Each row holds one of 10 films that contain oxygen, together with its mean nearest-neighbour distance, band gap, density of states near the Fermi level and work function. The values come from LDA calculations run in SIESTA.

| crystal | crystal structure | film | mean nearest-neighbour distance (Å) | band gap (eV) | DOS within 0.2 eV of the Fermi level (states/eV per atom) | work function (eV) |
|---|---|---|---|---|---|---|
| WO2(100) | rutile | 9.9 Å | 1.9235 | 0.00 | 0.4 | 6.007 |
| CuO(101) | P4_2/mmc | 10.1 Å | 1.8588 | 0.00 | 0.6 | 5.769 |
| VO2(100) | rutile | 9.1 Å | 1.8198 | 0.00 | 0.5 | 5.751 |
| Ir2SO3(100) | – | 9 Å, S at the surface | 1.9858 | 0.00 | 0.5 | 5.598 |
| Ir2SeO3(100) | – | 9 Å, Se at the surface | 2.0065 | 0.00 | 0.6 | 5.338 |
| IrWO4(010) | Cmmm | 13.4 Å | 1.9415 | 0.00 | 0.3 | 4.858 |
| TiO(10-10) | P-62m | 15.6 Å | 1.9896 | 0.00 | 0.4 | 3.243 |
| NbO(110) | Pm-3m | 6.9 Å | 1.9776 | 0.00 | 0.7 | 2.799 |
| Sr2CrO4(001) | I4/mmm | 6.3 Å | 2.0878 | 0.00 | 0.4 | 2.255 |
| BaHfO2(11-20) | R3m | 7.3 Å | 2.1129 | 0.00 | 0.6 | 1.413 |

The largest mean nearest-neighbour distance in the table belongs to BaHfO2(11-20), at 2.1129 Å, and the smallest to VO2(100), at 1.8198 Å. As a tendency, work function drops as mean nearest-neighbour distance grows. Entries with a larger mean nearest-neighbour distance generally show a smaller work function. Against this tendency, Ir2SeO3(100) has a larger mean nearest-neighbour distance than NbO(110) (2.0065 Å against 1.9776 Å) but a larger work function (5.338 eV against 2.799 eV). With mean nearest-neighbour distance values of 1.9858 Å and 1.9896 Å, Ir2SO3(100) and TiO(10-10) are almost alike in this respect. Their work function, however, differs clearly, at 5.598 eV and 3.243 eV.